For 13 point defects in crystals that contain titanium we give the maximum shift of a host atom and outward shift of the neighbours. All values were computed with MACE-MPA-0 using MACE 0.3.16.

```
crystal     crystal structure                                                            defect  max. shift of a host atom (Å)  mean outward shift of neighbours (Å)
Ti2IrMoSi4                 Pm  Si vacancy (next to 2 Ir, 1 Mo, 2 Si and 4 Ti), cell of 31 atoms                           0.27                                −0.060
ZrTiN2                  P-6m2                                      Ti vacancy, cell of 35 atoms                           0.12                                 0.108
HfTi3CN3                  R3m                               Ti-on-Hf antisite, cell of 32 atoms                           0.04                                −0.041
Ti4AlGeC2               P-6m2                                      Ge vacancy, cell of 31 atoms                           0.05                                 0.004
Ti4AlCdC2               P-6m2                                      Al vacancy, cell of 31 atoms                           0.05                                 0.000
Ti2MnNiO6                  R3                        Ti vacancy (3-fold site), cell of 39 atoms                           0.32                                 0.293
Ti2O                CdI2 type                                       O vacancy, cell of 26 atoms                           0.02                                −0.004
BaSr2Ti3O9             P4/mmm                               Ba-on-Sr antisite, cell of 30 atoms                           0.09                                 0.029
TiSi                     Cmmm                                      Ti vacancy, cell of 31 atoms                           0.19                                −0.112
Ba2SrTi3O9               Amm2                        Ti vacancy (site 1 of 2), cell of 29 atoms                           0.35                                 0.183
TiFe2Sn               Heusler                                      Ti vacancy, cell of 31 atoms                           0.04                                 0.020
TiAl5Co                P4/mmm                Co-on-Al antisite (11-fold site), cell of 28 atoms                           0.29                                −0.071
Sr2TiNbO6              P4/mmm               O vacancy (next to 1 Nb and 1 Ti), cell of 29 atoms                           0.21                                −0.020
```

Of all the entries, the Ti vacancy in Ba2SrTi3O9 has the largest maximum shift of a host atom, at 0.35 Å. The smallest is that of the O vacancy in Ti2O, at 0.02 Å. The outward shift of the neighbours does not follow the maximum shift of a host atom in any evident way in these data. The 3 crystals that contain carbon have a mean maximum shift of a host atom of 0.05 Å. The others average 0.19 Å.